### Results for point defects in crystals that contain selenium: defect formation energy and gap between filled and empty levels

The following table gives the defect formation energy and gap between filled and empty levels for 9 point defects in crystals that contain selenium. The values are results of PBEsol calculations run in VASP.

| crystal | crystal structure | defect | defect formation energy (eV) | gap between filled and empty levels (eV) |
|---|---|---|---|---|
| As2Se3 | – | Se vacancy (site 1 of 2), sheet, cell of 29 atoms | 0.70 | 1.36 |
| Zn2TeSe | R3m | Te-on-Se antisite, cell of 28 atoms | 0.45 | 0.66 |
| Cd2SeS | R3m | S-on-Se antisite, cell of 28 atoms | -0.15 | 0.65 |
| Bi3SbTe4Se2 | – | Te vacancy (next to 1 Bi and 2 Sb), sheet, cell of 19 atoms | 1.26 | 0.37 |
| Cd7HgTe2Se6 | Amm2 | Te-on-Cd antisite (site 4 of 4), cell of 32 atoms | 2.44 | 0.07 |
| Pb2SeS | P4/nmm | Pb-on-Se antisite, cell of 32 atoms | 2.80 | 0.00 |
| MnSe | Immm | N interstitial, +2% biaxial strain in the (11-20) plane, cell of 37 atoms | 1.19 | 0.00 |
| PbSe | rock salt | Pb vacancy, cell of 31 atoms | 2.39 | 0.00 |
| MgScSe2I | I-4m2 | I vacancy, cell of 24 atoms | 3.03 | 0.00 |

The gap between filled and empty levels and the defect formation energy show a broad tendency to run in opposite directions. Crystals with a larger gap between filled and empty levels mostly have a lower defect formation energy. The trend does not hold for all pairs. The gap between filled and empty levels of the Te-on-Cd antisite in Cd7HgTe2Se6 is larger than that of the N interstitial in MnSe (0.07 eV against 0.00 eV), but its defect formation energy is higher (2.44 eV against 1.19 eV). The comparison between the Se vacancy in As2Se3 and the S-on-Se antisite in Cd2SeS yields an additional exception, since the Se vacancy in As2Se3 combines the larger gap between filled and empty levels (1.36 eV versus 0.65 eV) with a defect formation energy that is higher than that of the S-on-Se antisite in Cd2SeS (0.70 eV versus -0.15 eV).